# Crystals that contain oxygen: electronic permittivity and band gap

This table holds 6 crystals that contain oxygen. Each row gives the electronic permittivity and band gap, calculated with LDA in Quantum ESPRESSO. Before these calculations we relax all structures with PBE. LDA tends to give band gaps that are smaller than measured ones.

```
crystal  structure  electronic relative permittivity  band gap (eV)
SiO2        P3_121                               2.5           5.46
RbIO3          R3m                               3.5           2.74
Li4SO       P4/mmm                               3.6           2.61
MgZnO2        R-3m                               4.2           2.38
LaYO3         P3m1                               4.6           3.92
HfTiO4       I-4m2                               5.4           2.17
```

As a rule, a larger band gap comes with a lower electronic permittivity. The rule is a tendency, not a law. An exception is LaYO3 against Li4SO. Its band gap is larger (3.92 eV against 2.61 eV), yet its electronic permittivity is higher (4.6 against 3.6). HfTiO4 shows the smallest band gap, 2.17 eV. SiO2 shows the largest, 5.46 eV.